### Calculated mean nearest-neighbour distance and lattice thermal conductivity at 300 K of crystals of space group P-3m1

What follows is a table of 7 crystals of space group P-3m1 together with their mean nearest-neighbour distance and lattice thermal conductivity at 300 K, each value calculated with PET-MAD-S 1.6 in UPET.

```
crystal   mean nearest-neighbour distance (Å)  lattice thermal conductivity at 300 K (W/(m K))
Al2GaN3                                2.0367                                            15.99
MgZn2O3                                2.1162                                             8.25
YAl2N3                                 2.1414                                             8.12
CaBe2As2                               2.4416                                            24.10
CaZn2P2                                2.5267                                             6.42
CaCd2As2                               2.7755                                             2.43
CaMg2Sb2                               2.9314                                             4.77
```

- Looking at the mean nearest-neighbour distance column, CaMg2Sb2 stands at the top with 2.9314 Å, whereas Al2GaN3, at 2.0367 Å, has the smallest mean nearest-neighbour distance of the table.
- For most pairs of crystals in the table, the one whose lattice thermal conductivity at 300 K is higher has the smaller mean nearest-neighbour distance.
- Not every pair fits the tendency. The lattice thermal conductivity at 300 K of CaBe2As2 (24.10 W/(m K)) is higher than that of MgZn2O3 (8.25 W/(m K)), but the mean nearest-neighbour distance of CaBe2As2, 2.4416 Å, is larger than the 2.1162 Å found for MgZn2O3.